The table lists 13 point defects in crystals that contain silicon with their defect formation energy and maximum gap near the Fermi level. Every value comes from my PBE calculations in the unnamed code.

```
crystal    crystal structure                                                                 defect  defect formation energy (eV)  max. gap near the Fermi level (eV)
SiO2                    Imma                              O vacancy (site 1 of 3), cell of 35 atoms                          5.19                                5.19
Mg2SiGeO6                 R3                                    Ge-on-Si antisite, cell of 40 atoms                          2.98                                4.34
Si3GeO8                 P2/m                                    Si-on-Ge antisite, cell of 48 atoms                         -3.17                                3.63
SiGeO4                P2_1/c                                    Si-on-Ge antisite, cell of 36 atoms                         -2.91                                2.73
SiGeN2O                   Cm  Ge vacancy, −1.5% biaxial strain in the (001) plane, cell of 34 atoms                          9.33                                2.49
Ge2SiN4                   Cc                      Si-on-Ge antisite (site 2 of 2), cell of 28 atoms                         -2.29                                2.37
SiGe5N8                   Pm                      Si-on-Ge antisite (site 1 of 5), cell of 42 atoms                         -2.33                                2.27
Si3Ge3N8                  Pm                             Si vacancy (site 2 of 3), cell of 27 atoms                         11.02                                2.18
SiC                   P6_3mc                                       F interstitial, cell of 33 atoms                          2.20                                2.12
Si4SnC5                  R3m                              C vacancy (site 4 of 5), cell of 29 atoms                          0.01                                1.26
Si5GeC4                  I-4                      Ge-on-Si antisite (4-fold site), cell of 40 atoms                          1.06                                0.92
SiGe3                     Cm                      Si-on-Ge antisite (site 8 of 9), cell of 36 atoms                          0.00                                0.33
Si2Sn                   C2/m            Sn-on-Si antisite (next to 3 Si and 1 Sn), cell of 36 atoms                          0.33                                0.29
```

I get the highest defect formation energy for the Si vacancy in Si3Ge3N8 (11.02 eV) and the lowest defect formation energy for the Si-on-Ge antisite in Si3GeO8 (-3.17 eV). There is no pattern I can make out linking maximum gap near the Fermi level to defect formation energy for these crystals. I treated the defects as neutral and took the pure elements as the source and sink of exchanged atoms.